## Results for films that contain tungsten: work function, mean nearest-neighbour distance and density of states near the Fermi level

For this table we calculated the work function, mean nearest-neighbour distance and density of states near the Fermi level of 19 films that contain tungsten, using r2SCAN as implemented in the unnamed plane-wave code.

| crystal | crystal structure | film | work function (eV) | mean nearest-neighbour distance (Å) | DOS within 0.2 eV of the Fermi level (states/eV per atom) |
|---|---|---|---|---|---|
| Nb5W2(100) | I4/mmm | 4.8 Å | 3.545 | 2.644 | 0.77 |
| NbWMo(001) | – | 10 Å, Mo at the surface | 3.763 | 2.706 | 1.44 |
| Ta8W(100) | I4/mmm | 14.7 Å | 3.809 | 2.768 | 0.80 |
| Zr2WSi2(100) | P4/mbm | 10.0 Å | 3.906 | 2.578 | 0.76 |
| V3Al2WC2(11-20) | P3m1 | 4.4 Å | 4.042 | 2.122 | 0.42 |
| W5Mo2(100) | Fmmm | 4.7 Å | 4.161 | 2.545 | 0.83 |
| RuW2Mo4(001) | – | 10 Å, Ru at the surface | 4.215 | 2.612 | 0.85 |
| TiWPC(11-20) | R3m | 7.8 Å | 4.270 | 2.148 | 0.49 |
| Ta2WCN2(010) | Amm2 | 8.8 Å | 4.300 | 2.148 | 0.45 |
| NbWCN(11-20) | P3m1 | 5.8 Å | 4.345 | 2.084 | 0.59 |
| TiW2CN2(11-20) | P-6m2 | 5.7 Å | 4.395 | 2.056 | 0.64 |
| CoRe2W(10-10) | – | 9 Å, W at the surface | 4.480 | 2.592 | 1.12 |
| TiWO4(100) | I-4m2 | 5.8 Å | 4.490 | 1.852 | 0.46 |
| VWN2(100) | Imm2 | 5.6 Å | 4.582 | 2.016 | 0.66 |
| WMoSi4(100) | C2/m | 15.6 Å | 4.585 | 2.556 | 0.21 |
| TiW2(010) | Cmmm | 20.2 Å | 4.629 | 2.682 | 0.93 |
| Nb3W3Se2O10(100) | – | 10 Å, Se at the surface | 4.681 | 2.054 | 0.53 |
| TaW2Mo(001) | – | 9 Å, Ta at the surface | 4.814 | 2.685 | 0.66 |
| WMo(010) | Cmmm | 6.7 Å | 4.856 | 2.678 | 0.86 |

There is a general trend in the table for the mean nearest-neighbour distance to be larger where the density of states near the Fermi level is higher. One exception is VWN2(100). Its density of states near the Fermi level is higher than that of WMoSi4(100) (0.66 states/eV per atom against 0.21 states/eV per atom), yet its mean nearest-neighbour distance is smaller (2.016 Å against 2.556 Å). If you sort by mean nearest-neighbour distance, Ta8W(100) comes out on top with 2.768 Å, while TiWO4(100) sits at the bottom with 1.852 Å.